Films with (110) faces that contain oxygen: calculated minimum direct gap and mean nearest-neighbour distance

Calculations with PBE, carried out in VASP, provide the minimum direct gap and mean nearest-neighbour distance of the 17 films with (110) faces that contain oxygen listed below.

```
crystal	crystal structure	film	minimum direct gap (eV)	mean nearest-neighbour distance (Å)
BaO(110)	rock salt	9.9 Å	1.4	2.646
MgCdO2(110)	P4/mmm	9.2 Å	1.8	2.195
CaO(110)	rock salt	3.4 Å	2.3	2.166
MgZnO2(110)	P4/mmm	8.6 Å	2.5	2.133
Mg3ZnO4(110)	P4/mmm	6.4 Å	2.8	2.115
Mg2ZnCdO4(110)	P4mm	4.4 Å	1.7	2.099
Zn2CdO3(110)	–	10 Å, Cd at the surface	0.4	2.013
YNbO4(110)	C2/c	4.8 Å	3.9	1.935
TiO2(110)	–	10 Å, O at the surface	1.3	1.901
Ta2O5(110)	Cmmm	3.7 Å	2.9	1.897
TiSnO4(110)	I4_1md	4.7 Å	2.5	1.894
ZrTiO4(110)	Pmc2_1	10.8 Å	3.1	1.892
Y2Si2SeO6(110)	–	11 Å, Se at the surface	4.1	1.787
Al2O3(110)	C2/m	8.6 Å	3.2	1.771
SiO2(110)	I-42d	8.9 Å	3.6	1.597
LaNO4(110)	I4_1/amd	5.0 Å	2.9	1.564
MgCO3(110)	Pnma	4.7 Å	4.0	1.421
```

In general, crystals with a larger minimum direct gap have a smaller mean nearest-neighbour distance, although the relation is not strict. One exception is MgZnO2(110), compared with TiO2(110). Although the minimum direct gap of MgZnO2(110) is larger (2.5 eV against 1.3 eV), its mean nearest-neighbour distance (2.133 Å) is larger than that of TiO2(110) (1.901 Å).

A mean minimum direct gap of 1.3 eV is obtained for the 3 crystals that contain cadmium, against 2.9 eV for all others. At 4.1 eV, the minimum direct gap of Y2Si2SeO6(110) is the largest in this set. That of Zn2CdO3(110), at 0.4 eV, is the smallest.